Crystals with the cubic perovskite structure that contain chlorine: lattice parameter a, density and elastic constant C11

Below are 7 crystals with the cubic perovskite structure that contain chlorine with their lattice parameter a, density and elastic constant C11, calculated with r2SCAN using VASP. The mean atomic mass is not a calculated result. It follows from the formula.

```
crystal	a (Å)	density (g/cm³)	mean atomic mass (u)	C11 (GPa)
CsGeCl3	5.266	3.5	62	64
CsSnCl3	5.573	3.4	72	58
CsPbCl3	5.650	4.1	89	59
CsCdCl3	5.260	4.0	70	64
CsHgCl3	5.330	4.8	88	56
KPbCl3	5.646	3.3	71	59
CsGaCl3	5.145	3.8	62	53
```

There is no obvious link between the mean atomic mass and the elastic constant C11 here. Here a single element moves down its group: CsGeCl3 64 GPa, CsSnCl3 58 GPa, CsPbCl3 59 GPa. The elastic constant C11 does not follow a single direction.